The table lists band gaps for 11 crystals of two elements, calculated with HSE06 in PySCF 2.15.1. Structures were relaxed beforehand with PBEsol. The mean atomic mass is fixed by the formula and is not a result of the runs.

```
crystal           band gap (eV)  mean atomic mass (u)
Si3Ge5 (P-43m)             0.91                  55.9
InN (NiAs type)            0.00                  64.4
CuCl (P4/nmm)              2.18                  49.5
SrSe (rock salt)           3.42                  83.3
CuI (wurtzite)             2.10                  95.2
TiO2 (P4_2/mnm)            3.21                  26.6
Si3Ge (P-3m1)              0.97                  39.2
CuCl (wurtzite)            1.65                  49.5
RbBr (CsCl type)           5.28                  82.7
BN (wurtzite)              6.69                  12.4
RuP2 (Pnnm)                1.07                  54.3
```

The largest band gap belongs to BN (6.69 eV), the smallest band gap to InN (0.00 eV). Sorting by mean atomic mass gives no clear trend in band gap.